**Minimum direct gap and mean nearest-neighbour distance, computed for crystals of space group F-43m**

Below you'll find the minimum direct gap and mean nearest-neighbour distance of 13 crystals of space group F-43m. Everything was calculated in VASP at the r2SCAN level.

\begin{tabular}{lrr}
\hline
crystal & minimum direct gap (eV) & mean nearest-neighbour distance (Å) \\
\hline
HfMnIrGe & 0.50 & 2.665 \\
CsRbPtI6 & 0.70 & 3.000 \\
BaLaAgTeO6 & 0.79 & 2.159 \\
MgSc4ZnSe8 & 0.96 & 2.566 \\
BaNaTiBiO6 & 1.18 & 2.157 \\
Al5CuS8 & 1.84 & 2.303 \\
BaNaZrBiO6 & 1.93 & 2.253 \\
BaNaHfBiO6 & 1.98 & 2.233 \\
KLaMgMoO6 & 2.37 & 2.097 \\
BaSrHfTiO6 & 2.91 & 2.164 \\
BaSrZrPbO6 & 2.99 & 2.262 \\
LaTiAlGeO6 & 3.05 & 2.047 \\
ZnSO4 & 5.31 & 1.534 \\
\hline
\end{tabular}

Crystals with a larger minimum direct gap mostly have a smaller mean nearest-neighbour distance. One exception is BaSrZrPbO6 against BaNaTiBiO6: BaSrZrPbO6 has the larger minimum direct gap (2.99 eV versus 1.18 eV), but its mean nearest-neighbour distance is larger, 2.262 Å versus 2.157 Å. Likewise, for Al5CuS8 and BaLaAgTeO6 the minimum direct gap is larger for Al5CuS8 (1.84 eV vs. 0.79 eV), while the mean nearest-neighbour distance of Al5CuS8 is larger, 2.303 Å against 2.159 Å. ZnSO4 has the largest minimum direct gap here, 5.31 eV. At the other end is HfMnIrGe, with 0.50 eV. The 9 crystals that contain oxygen have a mean minimum direct gap of 2.50 eV, the rest 1.00 eV.

These calculations don't show which of the crystals can be made. A few of them are known only on paper.